The table below lists the maximum shift of a host atom and gap between filled and empty levels of 14 point defects in crystals that contain sulfur, calculated with PBE+D3(BJ) in VASP 6.6.1.

```json
[
  {"crystal": "BiSb3Te3S3", "crystal structure": "Cm", "defect": "Sb interstitial, cell of 31 atoms", "max. shift of a host atom (Å)": 0.963, "gap between filled and empty levels (eV)": 0.000},
  {"crystal": "SbSBr", "crystal structure": "Pnma", "defect": "Br interstitial, cell of 25 atoms", "max. shift of a host atom (Å)": 0.890, "gap between filled and empty levels (eV)": 0.000},
  {"crystal": "In4TeSe2S", "crystal structure": "R3m", "defect": "In interstitial, cell of 33 atoms", "max. shift of a host atom (Å)": 0.531, "gap between filled and empty levels (eV)": 0.000},
  {"crystal": "TiSn2Se3S3", "crystal structure": "P3m1", "defect": "Sn interstitial, cell of 37 atoms", "max. shift of a host atom (Å)": 0.430, "gap between filled and empty levels (eV)": 0.000},
  {"crystal": "Ga4Te2SeS", "crystal structure": "P3m1", "defect": "Ga interstitial, cell of 33 atoms", "max. shift of a host atom (Å)": 0.267, "gap between filled and empty levels (eV)": 0.000},
  {"crystal": "W4Se5S3", "crystal structure": "P3m1", "defect": "Se-on-W antisite (site 3 of 4), cell of 36 atoms", "max. shift of a host atom (Å)": 0.185, "gap between filled and empty levels (eV)": 0.000},
  {"crystal": "MoTeS", "crystal structure": "P3m1", "defect": "S vacancy (site 1 of 4), cell of 35 atoms", "max. shift of a host atom (Å)": 0.128, "gap between filled and empty levels (eV)": 0.000},
  {"crystal": "W2SeS3", "crystal structure": "P3m1", "defect": "Se vacancy, cell of 23 atoms", "max. shift of a host atom (Å)": 0.081, "gap between filled and empty levels (eV)": 0.444},
  {"crystal": "W2Se3S", "crystal structure": "P-3m1", "defect": "Se vacancy (site 3 of 3), cell of 35 atoms", "max. shift of a host atom (Å)": 0.065, "gap between filled and empty levels (eV)": 0.126},
  {"crystal": "WMoS4", "crystal structure": "P-6m2", "defect": "S-on-Mo antisite, cell of 24 atoms", "max. shift of a host atom (Å)": 0.053, "gap between filled and empty levels (eV)": 0.000},
  {"crystal": "Mo4Se3S5", "crystal structure": "P3m1", "defect": "Se-on-S antisite (site 5 of 5), cell of 36 atoms", "max. shift of a host atom (Å)": 0.047, "gap between filled and empty levels (eV)": 0.581},
  {"crystal": "WS2", "crystal structure": "P6_3/mmc", "defect": "S vacancy, +2% biaxial strain in the (0001) plane, cell of 23 atoms", "max. shift of a host atom (Å)": 0.044, "gap between filled and empty levels (eV)": 0.234},
  {"crystal": "W2Mo2Se7S", "crystal structure": "P3m1", "defect": "S-on-Se antisite (site 2 of 7), cell of 36 atoms", "max. shift of a host atom (Å)": 0.036, "gap between filled and empty levels (eV)": 0.555},
  {"crystal": "SnSeS", "crystal structure": "P3m1", "defect": "S-on-Se antisite (site 2 of 2), cell of 24 atoms", "max. shift of a host atom (Å)": 0.021, "gap between filled and empty levels (eV)": 0.450}
]
```

On the whole, the larger the maximum shift of a host atom, the smaller the gap between filled and empty levels. The Se vacancy in W2SeS3 goes against the trend when set beside the S-on-Mo antisite in WMoS4. Its maximum shift of a host atom is larger, 0.081 Å against 0.053 Å, while its gap between filled and empty levels is larger, 0.444 eV against 0.000 eV. The Se-on-S antisite in Mo4Se3S5 and the S-on-Se antisite in SnSeS also go against the tendency: the Se-on-S antisite in Mo4Se3S5 has the larger maximum shift of a host atom (0.047 Å against 0.021 Å), yet its gap between filled and empty levels is larger than that of the S-on-Se antisite in SnSeS (0.581 eV against 0.450 eV). At the two ends of the maximum shift of a host atom range stand the Sb interstitial in BiSb3Te3S3, at the top with 0.963 Å, and the S-on-Se antisite in SnSeS, at the bottom with 0.021 Å. If we split the table into crystals that contain tungsten and those that do not, the 6 in the first group have a mean maximum shift of a host atom of 0.077 Å and the rest a mean of 0.410 Å.